## Crystals of space group Fm-3m and their density and volume per atom

The density and volume per atom shown here for 10 crystals of space group Fm-3m were not measured but calculated, with PBE as implemented in the unnamed code.

| crystal | density (g/cm³) | volume per atom (Å³) |
|---|---|---|
| OsC6 | 6.64 | 9.4 |
| Y2WC6 | 4.36 | 18.4 |
| NiPdGe6 | 7.25 | 17.2 |
| CaHfH6 | 2.62 | 17.8 |
| K2YZnC6N6 | 1.71 | 23.6 |
| Sc3As | 4.33 | 20.1 |
| RbK15Cl16 | 2.27 | 28.3 |
| CoSi3 | 4.64 | 12.8 |
| NaBe6Hg | 4.88 | 11.8 |
| ZrSi7 | 3.90 | 15.3 |

In most cases, a larger volume per atom was accompanied by a lower density. A comparison of Y2WC6 and ZrSi7 gave a contrary result: Y2WC6 had a larger volume per atom (18.4 Å³, against 15.3 Å³ for ZrSi7), but its density was higher (4.36 g/cm³, against 3.90 g/cm³). Although Y2WC6 had the larger volume per atom, it was the denser of the two because its atoms were heavier on average, with a mean atomic mass of 48.2 u against 36.0 u for ZrSi7. Another exception involved NiPdGe6 and CoSi3. Although NiPdGe6 had the larger volume per atom, at 17.2 Å³ against 12.8 Å³ for CoSi3, its density of 7.25 g/cm³ was higher than the 4.64 g/cm³ found for CoSi3. Because the mean atomic mass of NiPdGe6 (75.1 u) exceeded that of CoSi3 (35.8 u), NiPdGe6 had the higher density in spite of its larger volume per atom. The volume per atom ranged from 9.4 Å³ for OsC6 to 28.3 Å³ for RbK15Cl16.